Crystals that contain chlorine: effective electron mass and minimum direct gap

For 11 crystals that contain chlorine I have put together the effective electron mass and minimum direct gap below. None of these numbers are measured. They come from LDA (VWN) calculations run in FLEUR. The crystal structures themselves had been relaxed beforehand with a different method, PBEsol. I should add that the mean atomic mass was not calculated in the runs. You get it from the formula alone.

| crystal | electron mass (mₑ) | mean atomic mass (u) | minimum direct gap (eV) |
|---|---|---|---|
| Cu2ICl (P3m1) | 0.170 | 72.36 | 0.388 |
| Cs2Ca2BrCl5 (Cmmm) | 0.364 | 60.31 | 4.807 |
| Li5BrCl4 (I4/mmm) | 0.436 | 25.64 | 5.761 |
| Cs2LiGaCl6 (Fm-3m) | 0.474 | 55.52 | 2.374 |
| K2Ca2BrCl5 (Cmmm) | 0.434 | 41.55 | 4.176 |
| In2AuCl3 (P-3m1) | 0.294 | 88.83 | 1.134 |
| SrClF (P4/nmm) | 0.542 | 47.36 | 5.590 |
| Ag2ICl (P3m1) | 0.183 | 94.52 | 0.661 |
| Rb2Ca2BrCl5 (Cmmm) | 0.397 | 50.82 | 4.373 |
| CsPbCl3 (cubic perovskite) | 0.248 | 89.29 | 1.776 |
| Ca2NCl (R-3m) | 0.565 | 32.40 | 2.190 |

The mean atomic mass and the effective electron mass mostly move in opposite directions here, with a higher mean atomic mass usually meaning a smaller effective electron mass. An example that does not fit is Cs2LiGaCl6, whose mean atomic mass of 55.52 u is higher than the 41.55 u of K2Ca2BrCl5, while its effective electron mass, at 0.474 mₑ, is larger than the 0.434 mₑ of K2Ca2BrCl5. Look at K2Ca2BrCl5 0.434 mₑ, Rb2Ca2BrCl5 0.397 mₑ, Cs2Ca2BrCl5 0.364 mₑ, where just one element goes down the periodic table within its group. The effective electron mass decreases throughout.